### Computed density, volume per atom and band gap for crystals that contain oxygen

This entry records the density, volume per atom and band gap of 11 crystals that contain oxygen. The values came from PBE+rVV10L calculations run in VASP. Mean atomic mass was not a result of the runs. It was worked out from each formula.

```
crystal,structure,density (g/cm³),mean atomic mass (u),volume per atom (Å³),band gap (eV)
CdO,rock salt,7.92,64,13.470,0.0
ZrO2,P2_1/c,5.73,41,11.907,3.6
SrTiO3,R3m,4.99,37,12.201,2.0
Si2GeSnO8,Cmm2,5.50,31,9.444,2.2
Cd2WMoO8,P2,6.83,53,12.811,2.5
LiTaO3,R-3c,7.26,47,10.798,3.2
CrO3,Ama2,2.75,25,15.112,2.0
SnO2,fluorite,7.41,50,11.261,0.0
Ba2TiRuO6,Fm-3m,6.70,52,12.870,0.0
PtTeO,P3m1,11.30,113,16.586,0.0
ZrHfSiGeO8,I-4m2,6.04,42,11.428,4.7
```

- Of the crystals in the table, PtTeO had the highest density (11.30 g/cm³) and CrO3 the lowest density (2.75 g/cm³).
- A higher density tended to go with a higher mean atomic mass in this table.
- One case ran the other way: LiTaO3, with the higher density (7.26 g/cm³ against 6.70 g/cm³ for Ba2TiRuO6), had a mean atomic mass of 47 u, lower than the 52 u of Ba2TiRuO6.
- The volume per atom of Ba2TiRuO6 was 12.870 Å³, that of LiTaO3 10.798 Å³. This larger volume outweighed the heavier atoms of Ba2TiRuO6, so Ba2TiRuO6 came out less dense. Density being mean atomic mass over volume per atom, nothing else was needed to explain it.
- Another exception was found for SnO2 and Cd2WMoO8. SnO2 showed a higher density than Cd2WMoO8, 7.41 g/cm³ against 6.83 g/cm³, while its mean atomic mass was lower, 50 u against 53 u.
- Although the atoms of Cd2WMoO8 were heavier on average, it was the less dense of the two. Its volume per atom was 12.811 Å³, compared with 11.261 Å³ for SnO2, and density is mean atomic mass divided by volume per atom. That explained it fully.